The table lists the band gaps of 13 crystals of space group C2, calculated with PW91 in GPAW. Before these calculations, all structures had been relaxed with PBE. The mean atomic mass is taken from the formula rather than from the calculations.

```
crystal      band gap (eV)  mean atomic mass (u)
Si2GeO6               4.55                    25
Na2TaNbO6             3.86                    42
Li2TaNbO6             3.81                    38
ScInSi2O7             3.49                    30
Li2HfMoO6             2.60                    38
Sb2AsPO10             2.18                    36
Al3BiAs2O12           1.88                    35
ZnAl2P2I2             1.11                    62
PdPtF8                0.67                    45
K6TaNbSe16            0.49                    74
CsCrP2Te7             0.26                   104
HfTiSi2Ge2            0.00                    71
HfTiSi3Ge             0.00                    64
```

Where the mean atomic mass is higher, the band gap is mostly smaller. Na2TaNbO6 and Al3BiAs2O12 go against this tendency. The mean atomic mass of Na2TaNbO6 is higher (42 u against 35 u), yet its band gap is larger: 3.86 eV against 1.88 eV. The 7 crystals that contain oxygen have a mean band gap of 3.20 eV, the others one of 0.42 eV.